The table lists the calculated net spin moments per atom of 10 crystals that contain gallium, obtained with PBE in CP2K. The calculations use structures relaxed earlier with PBEsol. Mean atomic masses derive from the formulas, not from the calculations.

| crystal | structure | net moment per atom (μB) | mean atomic mass (u) |
|---|---|---|---|
| CeGa2Ag2 | I4/mmm | 0.2 | 99.06 |
| GaMo4Se4S4 | Cm | 0.1 | 69.05 |
| CrGaP | P-62m | 0.3 | 50.90 |
| La2GaRuO6 | P4/mmm | 0.1 | 54.46 |
| VGa3 | Pm-3n | 0.6 | 65.03 |
| La2TiGaO6 | P4/mmm | 0.1 | 49.14 |
| MnGa2PbO6 | P-6m2 | 0.4 | 49.76 |
| Ti2AlGaO6 | R3 | 0.2 | 28.84 |
| LaGa2FeO6 | I-42m | 0.5 | 43.02 |
| Mn3Ga2Co6Si | P-3m1 | 1.1 | 57.16 |

No consistent connection between net spin moment per atom and mean atomic mass appears in the table.